## On the elastic constant C33 and maximum zone-centre phonon frequency without LO shift of crystals of two elements

The table below lists the elastic constant C33 and maximum zone-centre phonon frequency without LO shift of 11 crystals of two elements, which I calculated with WC in SIESTA.

| crystal | structure | C33 (GPa) | max. phonon at Γ, no LO shift (cm⁻¹) |
|---|---|---|---|
| HfO2 | P4_2/nmc | 332.9 | 669.01 |
| GaSb | wurtzite | 107.0 | 227.32 |
| GeTe | R3m | 72.4 | 122.89 |
| MgS3 | P-42_1m | 20.8 | 430.13 |
| HfO2 | P4_2/mnm | 488.5 | 802.82 |
| TiCu3 | Fm-3m | 207.3 | 279.77 |
| TiAl | P4/mmm | 177.9 | 313.12 |
| InSb | wurtzite | 83.5 | 181.45 |
| SnO2 | rutile | 375.7 | 721.93 |
| MgZn | P4/mmm | 53.0 | 230.72 |
| TiGa | P4/mmm | 193.1 | 264.78 |

The maximum zone-centre phonon frequency without LO shift ranges from 122.89 cm⁻¹ for GeTe up to 802.82 cm⁻¹ for HfO2 (P4_2/mnm). If I compare two crystals from the table, the one with the higher elastic constant C33 more often than not has the higher maximum zone-centre phonon frequency without LO shift. Compare GaSb and MgS3. The elastic constant C33 is 107.0 GPa for GaSb and 20.8 GPa for MgS3, the maximum zone-centre phonon frequency without LO shift 227.32 cm⁻¹ and 430.13 cm⁻¹. Here the crystal with the higher elastic constant C33 has the lower maximum zone-centre phonon frequency without LO shift, contrary to the trend. The mean maximum zone-centre phonon frequency without LO shift is 731.25 cm⁻¹ for the 3 crystals that contain oxygen and 256.27 cm⁻¹ for all others.